For 10 crystals that contain lanthanum, the density of states near the Fermi level, density, formation energy and mean nearest-neighbour distance were calculated with PBEsol. The program used was VASP 6.6.1. The table below shows the results.

| crystal | structure | DOS within 0.2 eV of the Fermi level (states/eV per atom) | density (g/cm³) | formation energy (eV/atom) | mean nearest-neighbour distance (Å) |
|---|---|---|---|---|---|
| LiLaAu4Ge4 | P4mm | 0.4 | 10.1 | -0.39 | 2.66 |
| LaGaInPd | Cmmm | 0.7 | 7.9 | -0.70 | 2.74 |
| CaLaBi | I4/mmm | 0.9 | 6.6 | -0.78 | 3.30 |
| La3YN | Pm-3m | 1.0 | 6.4 | -0.55 | 2.78 |
| La4Se3 | R-3m | 1.0 | 6.3 | -1.64 | 2.98 |
| LaAlSe3 | cubic perovskite | 0.2 | 5.8 | -1.14 | 2.64 |
| La2NbCoS6 | P4/mmm | 0.6 | 5.3 | -1.27 | 2.43 |
| La2VCoS6 | P4/mmm | 0.7 | 5.2 | -1.27 | 2.41 |
| LaB3C3 | R3m | 0.2 | 5.0 | -0.11 | 1.68 |
| LaMg2 | cubic Laves | 0.9 | 3.8 | -0.11 | 3.25 |

For these crystals, the formation energy and the density of states near the Fermi level are not related in any obvious way.